Calculated volume per atom, density and formation energy for 11 crystals of three elements. Method: HSE06. Code: unnamed code.

```
crystal	volume per atom (Å³)	density (g/cm³)	formation energy (eV/atom)
NiPd5C2 (C2)	12.5	10.201	0.10
Mo3As2P (P-62c)	15.2	8.533	-0.43
SrAuGe3 (I4mm)	21.7	7.697	-0.39
Nb2AlC (R-3m)	14.7	6.367	-0.56
Ba3GaO5 (I4/mcm)	17.1	6.047	-2.24
La2MoO2 (I4/mmm)	23.6	5.721	-1.76
TaV3O10 (P1)	10.8	5.416	-2.42
SiSnAs2 (I-42d)	24.0	5.133	0.11
Ca3PbF8 (Pm-3m)	14.6	4.538	-3.64
TiAl5Rh (P4/mmm)	15.9	4.257	-0.66
ZnGeP2 (I-42d)	20.1	4.125	-0.28
```

Formation energy and density do not follow each other here in any clear way. Density runs from 4.125 g/cm³ for ZnGeP2 up to 10.201 g/cm³ for NiPd5C2.